# Minimum optical phonon frequency, longitudinal speed of sound, transverse speed of sound and density of crystals of three elements

Given below: minimum optical phonon frequency, longitudinal speed of sound, transverse speed of sound and density of 6 crystals of three elements. All values were calculated with PET-OMat-S, using UPET 0.3.1.

| crystal | min. optical phonon at Γ (cm⁻¹) | longitudinal speed of sound (km/s) | transverse speed of sound (km/s) | density (g/cm³) |
|---|---|---|---|---|
| Ta2W2Mo (Cm) | 115.1 | 4.640 | 2.2 | 16.32 |
| W3Mo5N8 (C2/m) | 88.4 | 7.397 | 4.3 | 11.75 |
| Fe5NiTe6 (P-3m1) | 41.1 | 3.142 | 2.1 | 8.36 |
| Al3Ni2Ag (P4/mmm) | 73.8 | 5.650 | 2.9 | 6.28 |
| NbMo2Si6 (C222) | 174.1 | 7.920 | 4.8 | 6.01 |
| Cd2TeS (P-4m2) | 42.8 | 3.493 | 1.7 | 5.15 |

Crystals with a higher longitudinal speed of sound mostly have a higher transverse speed of sound as well. An exception: the longitudinal speed of sound of Cd2TeS is higher than that of Fe5NiTe6 (3.493 km/s against 3.142 km/s), but its transverse speed of sound is lower (1.7 km/s against 2.1 km/s). Of the crystals, 3 contain molybdenum. Their mean longitudinal speed of sound is 6.652 km/s, against 4.095 km/s for the others. NbMo2Si6 has the highest longitudinal speed of sound in the table, 7.920 km/s, and Fe5NiTe6 the lowest, 3.142 km/s.